Listed below are 14 crystals of three elements with their elastic constant C13, elastic constant C33 and mean nearest-neighbour distance. The values were calculated in MACE at the MACE-MPA-0 level.

\begin{tabular}{lrrr}
\hline
crystal & C13 (GPa) & C33 (GPa) & mean nearest-neighbour distance (Å) \\
\hline
InTlTe2 (I4/mcm) & 12 & 57 & 3.063 \\
Gd2Se2S (P-6m2) & 11 & 161 & 2.802 \\
CuAu5Sn6 (P-3m1) & 54 & 112 & 2.801 \\
Au3Pd3Sb2 (R-3m) & 74 & 109 & 2.783 \\
Fe2NiPt (I4/mmm) & 155 & 275 & 2.626 \\
KMn2As2 (I4/mmm) & 18 & 53 & 2.609 \\
PdIrGe (P6\_3/mmc) & 154 & 350 & 2.572 \\
FeNi4Au2 (R-3m) & 108 & 251 & 2.556 \\
Nb2AsP (P-6m2) & 132 & 442 & 2.549 \\
FeCo2Pt2 (I4/mmm) & 197 & 221 & 2.526 \\
Zn2HgS3 (P6\_3mc) & 37 & 118 & 2.390 \\
Ta3W3N4 (P4mm) & 195 & 323 & 2.176 \\
Nb5VN6 (P-6) & 166 & 461 & 2.073 \\
Ta2ZnO6 (P4\_2/mnm) & 134 & 375 & 2.010 \\
\hline
\end{tabular}

No crystal in the table had a mean nearest-neighbour distance above that of InTlTe2, which was 3.063 Å, or below that of Ta2ZnO6, which was 2.010 Å. In most cases, a higher elastic constant C33 went with a smaller mean nearest-neighbour distance. One counterexample was Gd2Se2S, whose elastic constant C33 of 161 GPa was higher than that of KMn2As2, at 53 GPa. Its mean nearest-neighbour distance, 2.802 Å, was nevertheless larger than the 2.609 Å found for KMn2As2.